We look at 12 crystals that contain lead in this table. The columns hold the mean nearest-neighbour distance and density. Every value was calculated with VASP using PBEsol.

\begin{tabular}{lrr}
\hline
crystal & mean nearest-neighbour distance (Å) & density (g/cm³) \\
\hline
Sc2SnPbO6 (P4/mmm) & 2.15 & 6.075 \\
RbPbBr3 (Pnma) & 3.06 & 5.102 \\
GaPbBiTe4 (I-4m2) & 2.91 & 7.089 \\
HfTiPb2O6 (I4mm) & 2.06 & 9.343 \\
Sn2Pb3Te3S2 (Imm2) & 3.00 & 7.359 \\
HfPbO3 (P6\_3/mmc) & 2.15 & 10.001 \\
Ge2Pb3C (I-4m2) & 2.55 & 8.035 \\
Si5Ge3PbC3 (Pm) & 2.07 & 5.152 \\
CdPbSe2 (P4/mmm) & 2.94 & 7.795 \\
Pb4Se3S (R-3m) & 3.02 & 8.225 \\
Al3Pb2 (Immm) & 2.89 & 7.302 \\
SnPb2Se3 (Pmmm) & 3.16 & 8.587 \\
\hline
\end{tabular}

- Look at the mean nearest-neighbour distance and density columns side by side. No clear trend appears in this set.
- HfTiPb2O6 and Si5Ge3PbC3 have nearly equal mean nearest-neighbour distance, 2.06 Å and 2.07 Å. Yet for HfTiPb2O6 the density is 9.343 g/cm³, and for Si5Ge3PbC3 it is 5.152 g/cm³.
- In this set, SnPb2Se3 has the largest mean nearest-neighbour distance: 3.16 Å. HfTiPb2O6 lies at the other end, with 2.06 Å.